Computed effective hole mass and electronic permittivity for a set of crystals that contain antimony

This table contains calculated effective hole mass and electronic permittivity for 12 crystals that contain antimony. Method: PBEsol. Code: VASP.

```
crystal,structure,hole mass (mₑ),electronic relative permittivity
B6Sb5As,Cm,0.212,11.2
B5Sb2AsP2,R3m,0.256,10.5
Al6SbAs3P2,P31m,0.321,9.7
KLi2Sb,Heusler,0.228,8.3
Mg3SbH3,Pm-3m,0.564,7.1
SnSbClO2,Cmcm,0.826,6.7
Ta2SbAsO8,P1,1.110,5.8
Ba2BiSbO6,C2/m,0.835,5.5
SbO2,C2/c,1.265,5.4
K2AgSbCl6,Fm-3m,0.346,4.7
BSbO4,I4_1/amd,1.707,4.5
Li3SbO4,I4/mmm,1.216,4.1
```

Crystals with a larger effective hole mass tend to have a lower electronic permittivity. The trend does not hold for Ta2SbAsO8 relative to K2AgSbCl6: effective hole mass 1.110 mₑ against 0.346 mₑ, electronic permittivity 5.8 against 4.7. The crystal with the larger effective hole mass thus has the higher electronic permittivity.

Crystals that contain arsenic (4 in the table) average 9.3 in electronic permittivity, against 5.8 for the others. Extremes of electronic permittivity: maximum 11.2 (B6Sb5As), minimum 4.1 (Li3SbO4). Calculations of this kind do not show whether all of these crystals can be made. Some of them exist only on paper.